**Calculated effective hole mass and minimum direct gap: crystals of space group I-4m2**

In GPAW 26.7.0, we ran r2SCAN calculations on 7 crystals of space group I-4m2. The table holds the resulting effective hole mass and minimum direct gap. You do not need a calculation for the mean atomic mass: it is determined by the formula alone.

```
crystal    mean atomic mass (u)  hole mass (mₑ)  minimum direct gap (eV)
Hf2TiSiO8                    47           5.504                     4.22
TiSiO4                       23           3.658                     2.82
Zn2CdS3                      57           0.399                     2.13
ZnCd2S3                      64           0.373                     1.74
Al2GaAs2P                    51           0.252                     1.84
Ga2CuAsS2                    57           0.243                     0.37
In3As2P                      88           0.071                     0.37
```

The effective hole mass and the minimum direct gap tend to move together in this table, although not every pair of crystals follows the pattern. One exception is ZnCd2S3, whose effective hole mass of 0.373 mₑ is larger than the 0.252 mₑ of Al2GaAs2P, whilst its minimum direct gap, 1.74 eV, is smaller than 1.84 eV.